This table collects calculated maximum atomic spin moment and work function for 10 films that contain tellurium, obtained with PBE in VASP.

| crystal | crystal structure | film | max. spin moment of an atom (μB) | work function (eV) |
|---|---|---|---|---|
| CrAgTe2(11-20) | R3m | 4.1 Å | 3.191 | 4.8 |
| Ti3TeS2(10-10) | – | 8 Å, Te at the surface | 0.591 | 4.0 |
| Cr2NiTe4(001) | C2/m | 17.9 Å | 3.231 | 4.6 |
| VTeO(100) | Cmmm | 12.8 Å | 1.938 | 5.0 |
| Ti2MnTe6(001) | – | 8 Å, Ti at the surface | 3.080 | 4.9 |
| MnPtTe2(10-10) | P-3m1 | 11.1 Å | 4.158 | 4.7 |
| MnTe2(001) | – | 8 Å, Mn at the surface | 3.339 | 4.9 |
| CrNiTe2(010) | Imm2 | 11.4 Å | 3.524 | 4.5 |
| MnZnTe2(10-10) | – | 11 Å, Te at the surface | 4.176 | 4.8 |
| MnCdTe2(11-20) | P-3m1 | 6.4 Å | 4.286 | 4.9 |

In this set, the work function does not follow the maximum atomic spin moment in any clear way. The 5 crystals that contain manganese have a mean maximum atomic spin moment of 3.808 μB. The others have a mean maximum atomic spin moment of 2.495 μB.